For 9 crystals that contain rhodium we calculated the Poisson's ratio and Debye temperature with r2SCAN in the unnamed plane-wave code, and the results are gathered in the table below. While the other values are calculated, the mean atomic mass is read off from the composition given by the formula.

\begin{tabular}{lrrrr}
\hline
crystal & structure & Poisson's ratio & elastic Debye temperature (K) & mean atomic mass (u) \\
\hline
V3Rh5 & Amm2 & 0.310 & 464.27 & 83.4 \\
Nb3V3CoRh & R3 & 0.307 & 456.91 & 74.2 \\
RhRu & P4/mmm & 0.241 & 547.19 & 102.0 \\
Nb6CoRh & Pm-3 & 0.309 & 414.38 & 89.9 \\
AlRh & R-3m & 0.324 & 432.87 & 64.9 \\
Al6CoRh2Ru3 & Cmmm & 0.255 & 562.96 & 60.8 \\
NaLuRhSb & F-43m & 0.294 & 278.30 & 105.7 \\
RhRu3 & Cu3Au type & 0.227 & 575.42 & 101.5 \\
VRh3 & Cu3Au type & 0.245 & 545.89 & 89.9 \\
\hline
\end{tabular}

- As a rule of thumb for this table, a higher Debye temperature goes along with a lower Poisson's ratio, though not in every case.
- V3Rh5 and NaLuRhSb break the pattern: V3Rh5 has the higher Debye temperature of the two (464.27 K versus 278.30 K), and still its Poisson's ratio (0.310) is higher than that of NaLuRhSb (0.294).
- RhRu3 shows the highest Debye temperature in this set, 575.42 K, and NaLuRhSb the lowest, 278.30 K.
- Splitting the table helps here: the 3 crystals that contain ruthenium reach a mean Debye temperature of 561.86 K, and the remaining ones 432.10 K.